Band gap and mean nearest-neighbour distance computed for crystals of space group I-42m that contain tin

Here are 11 crystals of space group I-42m that contain tin. For each I give the band gap and mean nearest-neighbour distance as I calculated them at the LDA level with CP2K.

| crystal | band gap (eV) | mean nearest-neighbour distance (Å) |
|---|---|---|
| Mg2SiSnN4 | 1.7 | 1.87 |
| Al2SnPbO6 | 0.4 | 1.98 |
| ZrSn3O8 | 2.0 | 2.00 |
| RbLaSn2O6 | 1.5 | 2.16 |
| Si7Sn | 0.4 | 2.36 |
| CdCu2SnSe4 | 0.0 | 2.43 |
| Cu2HgSnSe4 | 0.0 | 2.43 |
| SiGe5Sn2 | 0.0 | 2.46 |
| Cu2HgSnTe4 | 0.0 | 2.61 |
| CdCu2SnTe4 | 0.0 | 2.61 |
| CdAg2SnTe4 | 0.0 | 2.74 |

The spread in mean nearest-neighbour distance is set by CdAg2SnTe4, at 2.74 Å, and Mg2SiSnN4, at 1.87 Å. Where the mean nearest-neighbour distance is larger, the band gap is mostly smaller. An exception I noticed is RbLaSn2O6: its mean nearest-neighbour distance of 2.16 Å is above the 1.98 Å of Al2SnPbO6, but its band gap, 1.5 eV, is larger than the 0.4 eV I get for Al2SnPbO6. Al2SnPbO6 and ZrSn3O8 have nearly the same mean nearest-neighbour distance (1.98 Å and 2.00 Å), but their band gaps differ clearly: 0.4 eV and 2.0 eV.